Table of mean nearest-neighbour distance, maximum atomic spin moment and surface energy for films that contain copper

Below are mean nearest-neighbour distance, maximum atomic spin moment and surface energy for 15 films that contain copper. Every value is a calculated result. The calculations used PBE and were run in Quantum ESPRESSO 7.5.

| crystal | crystal structure | film | mean nearest-neighbour distance (Å) | max. spin moment of an atom (μB) | surface energy (J/m²) |
|---|---|---|---|---|---|
| ZrTiCu2(110) | P4/mmm | 6.7 Å | 2.632 | 0.52 | 1.682 |
| MgTiCu2(110) | P4/mmm | 8.8 Å | 2.571 | 0.28 | 1.354 |
| MnAl2Cu(110) | P4/mmm | 8.0 Å | 2.567 | 3.06 | 1.500 |
| MnCu(11-20) | R-3m | 9.0 Å | 2.555 | 3.87 | 1.568 |
| Ni2CuIr(110) | Pmmm | 6.4 Å | 2.531 | 0.71 | 1.867 |
| CuRh2(101) | I4/mcm | 3.7 Å | 2.508 | 0.00 | 1.531 |
| FeCu3(110) | P4/mmm | 7.2 Å | 2.502 | 2.90 | 1.670 |
| CoNiCuIr(110) | Pmm2 | 4.2 Å | 2.487 | 1.91 | 1.869 |
| MnAlCoCu(110) | P4mm | 4.2 Å | 2.455 | 3.36 | 1.609 |
| CoNiCu(010) | Imm2 | 9.0 Å | 2.451 | 1.94 | 2.052 |
| CoCu(10-10) | NiAs type | 6.5 Å | 2.443 | 1.77 | 1.749 |
| Ni2Cu3(001) | C2/m | 4.0 Å | 2.440 | 0.42 | 2.289 |
| TiCoCu2(110) | Pmmm | 6.5 Å | 2.415 | 1.00 | 1.649 |
| Co3NiCu2(100) | C2/m | 4.1 Å | 2.405 | 1.88 | 1.738 |
| CrCuF4(100) | Cmmm | 13.5 Å | 1.969 | 2.82 | 0.723 |

The maximum atomic spin moment does not follow the surface energy in any clear way here. ZrTiCu2(110) and FeCu3(110) stand close together in surface energy, at 1.682 J/m² and 1.670 J/m². In maximum atomic spin moment they are clearly apart, at 0.52 μB and 2.90 μB.